Here are 16 point defects in crystals that contain oxygen. The change in volume per atom and distance to the site's neighbours in each row come from PBEsol calculations run in Quantum ESPRESSO 7.5.

| crystal | crystal structure | defect | change in volume (%) | mean distance to neighbours (Å) |
|---|---|---|---|---|
| AlAgO2 | P6_3/mmc | 25% S | 15.163 | 2.31 |
| Sc2O3 | R-3c | 25% Pb | 8.209 | 2.39 |
| SrLaGaO4 | I4mm | Pb-doped, cell of 35 atoms | 6.324 | 2.26 |
| Nb2O5 | Pbam | N-doped, cell of 28 atoms | 5.399 | 1.96 |
| ScZnInO4 | R3m | Cl-doped, cell of 28 atoms | 4.786 | 2.44 |
| CaCu2O2 | I4_1/amd | 12.5% Co | 4.185 | 1.78 |
| ZrHf2TiO8 | I-4 | La-doped, cell of 48 atoms | 2.457 | 2.34 |
| BaTi2PbO6 | Pmm2 | 16.7% N | 1.860 | 2.03 |
| La2Ti2O7 | Fd-3m | Sb-doped, cell of 44 atoms | 1.671 | 2.09 |
| NaLiTa2O6 | R3 | Hf-doped, cell of 40 atoms | 1.233 | 2.06 |
| WMoO6 | Cmcm | Ta-doped, cell of 32 atoms | 0.719 | 1.94 |
| NaScO2 | R-3m | 14.3% Hf, +4.5% biaxial strain in the (0001) plane | 0.383 | 2.14 |
| HfTiO4 | C2 | 5% F | 0.362 | 2.20 |
| LiCrO2 | R-3m | N-doped, cell of 28 atoms | −0.115 | 2.06 |
| KCoO2 | P4/nmm | Sr-doped, cell of 32 atoms | −1.234 | 2.51 |
| Sc2CdO4 | R3m | Zn-doped, cell of 28 atoms | −2.655 | 2.01 |

The distance to the site's neighbours ranges from 1.78 Å for CaCu2O2 with 12.5% Co up to 2.51 Å for Sr-doped KCoO2. Sorting by distance to the site's neighbours does not bring the change in volume per atom into any clear order.